# Computed band gap, ionisation energy and electron affinity for sheets that contain tellurium

I calculated the band gap, ionisation energy and electron affinity of 7 sheets that contain tellurium with HSEsol, using VASP, and collect the results in the table below. For the geometries, I used structures relaxed beforehand with a different method, r2SCAN+D3(BJ).

```
crystal,form,band gap (eV),ionisation energy (eV),electron affinity (eV)
In2TeSe,2 layers,1.56,5.8,4.219
Bi2Te2S,2 layers,1.02,5.7,4.647
BiSbTe2Se,single layer,1.09,5.5,4.454
Bi2Te2Se,3 layers,0.80,5.5,4.737
BiSb5Te9,single layer,1.01,5.4,4.341
Sb2Te3,single layer,1.02,5.3,4.310
Sb4Te5Se,3 layers,0.52,5.0,4.522
```

The ionisation energy ranges from 5.0 eV for Sb4Te5Se to 5.8 eV for In2TeSe. As a rule, though not without exception, a crystal with a larger band gap also has a higher ionisation energy here. This does not hold for Sb2Te3 and Bi2Te2Se. Although Sb2Te3 has the larger band gap (1.02 eV against 0.80 eV), its ionisation energy (5.3 eV) is lower than that of Bi2Te2Se (5.5 eV). The 4 crystals that contain antimony have a mean ionisation energy of 5.3 eV, compared with 5.7 eV for the remaining ones.